## Results for crystals that contain antimony: minimum direct gaps

We calculated the minimum direct gaps of 12 crystals that contain antimony with SCAN in GPAW 26.7.0 and give the results in the table. The crystal structures were relaxed beforehand with PBE, a different method from the one used for these values. The mean atomic mass needs no calculation of the crystal. It is fixed by the chemical formula.

\begin{tabular}{lrrr}
\hline
crystal & structure & mean atomic mass (u) & minimum direct gap (eV) \\
\hline
Al2GaInSb4 & Pm & 90.69 & 0.16 \\
AlGa2Sb3 & Imm2 & 88.62 & 0.27 \\
SrMg2Sb2 & P-3m1 & 75.95 & 1.96 \\
Al2GaSb2As & Pm & 73.69 & 0.59 \\
Al4Sb3As & P3m1 & 68.52 & 0.52 \\
GaSb2P3 & P3m1 & 67.69 & 0.72 \\
Li6LaYSb4 & P2/m & 63.04 & 0.56 \\
TaAg2SbO6 & R-3 & 61.44 & 2.19 \\
Ga8SbP7 & Cm & 56.02 & 0.72 \\
Al3SbAsP & P3m1 & 51.43 & 0.97 \\
K2TaSbO6 & Fm-3m & 47.69 & 2.84 \\
Al4SbAsP2 & Cm & 45.82 & 1.16 \\
\hline
\end{tabular}

The minimum direct gap ranges from 0.16 eV for Al2GaInSb4 up to 2.84 eV for K2TaSbO6. In most cases a crystal whose mean atomic mass is higher than another's has a minimum direct gap that is smaller.

SrMg2Sb2 and Li6LaYSb4 go the other way. Although the mean atomic mass of SrMg2Sb2 is higher (75.95 u versus 63.04 u), its minimum direct gap of 1.96 eV is larger than the 0.56 eV found for Li6LaYSb4. Split by whether they contain gallium, the crystals give mean minimum direct gaps of 0.49 eV (the 5 that do) and 1.46 eV (the rest).